Calculations with PET-OMAD-S in UPET provided the mean nearest-neighbour distance and elastic constant C44 of the 13 crystals of space group R3m that contain phosphorus in the table.

```
crystal     mean nearest-neighbour distance (Å)  C44 (GPa)
Ga5Sb2As2P                                 2.46      29.73
Ga8Bi2SbP5                                 2.41      26.04
CdSnAsP                                    2.56      18.54
Al2In2Sb3P                                 2.61      19.55
CdSnP2                                     2.50      20.53
CaTiPN                                     2.30      99.42
AlGa4P5                                    2.36      38.90
GaInAsP                                    2.43      27.52
AlIn4AsP4                                  2.50      26.42
InAuP2                                     2.43       6.77
GaBSbP                                     2.13      44.25
Ga5SbAs2P2                                 2.41      32.18
B5As2PN2                                   1.75     122.69
```

Among the listed crystals, the mean nearest-neighbour distance is largest for Al2In2Sb3P (2.61 Å) and smallest for B5As2PN2 (1.75 Å). In general, the elastic constant C44 is lower where the mean nearest-neighbour distance is larger. Ga5Sb2As2P and Ga8Bi2SbP5 do not follow this trend. Ga5Sb2As2P has the larger mean nearest-neighbour distance (2.46 Å against 2.41 Å), but its elastic constant C44 is higher (29.73 GPa against 26.04 GPa). A further exception is CdSnP2: its mean nearest-neighbour distance of 2.50 Å is larger than that of InAuP2 (2.43 Å), yet its elastic constant C44 of 20.53 GPa is higher than that of InAuP2 (6.77 GPa).